**Calculated elastic constant C44 and Poisson's ratio of crystals that contain potassium**

The values of elastic constant C44 and Poisson's ratio in this table are calculated, not measured. They come from PET-MAD-S 1.6 runs in UPET for 8 crystals that contain potassium. The mean atomic mass needs no calculation. The formula fixes it.

\begin{tabular}{lrrrr}
\hline
crystal & structure & C44 (GPa) & mean atomic mass (u) & Poisson's ratio \\
\hline
K6HgTe4 & P6\_3mc & 7.94 & 86.0 & 0.30 \\
K2Sn2SbP & P3m1 & 18.61 & 78.1 & 0.24 \\
K4PdPt & R-3m & 8.64 & 76.3 & 0.31 \\
K4CdSb2 & R-3m & 2.14 & 73.2 & 0.32 \\
KBr & CsCl type & 2.62 & 59.5 & 0.32 \\
CsKClF & P4/mmm & 5.62 & 56.6 & 0.29 \\
K2TaSbO6 & P4/mmm & 106.83 & 47.7 & 0.21 \\
KMg2Ga & F-43m & 3.89 & 39.4 & 0.42 \\
\hline
\end{tabular}

The highest Poisson's ratio here is 0.42, for KMg2Ga. The lowest is 0.21, for K2TaSbO6. Where the Poisson's ratio is higher, the elastic constant C44 is mostly lower. K4PdPt has a higher Poisson's ratio than CsKClF, at 0.31 against 0.29. Yet its elastic constant C44 is higher, at 8.64 GPa against 5.62 GPa. Averaged over the 3 crystals that contain antimony, the Poisson's ratio is 0.26. Averaged over all others, it is 0.33.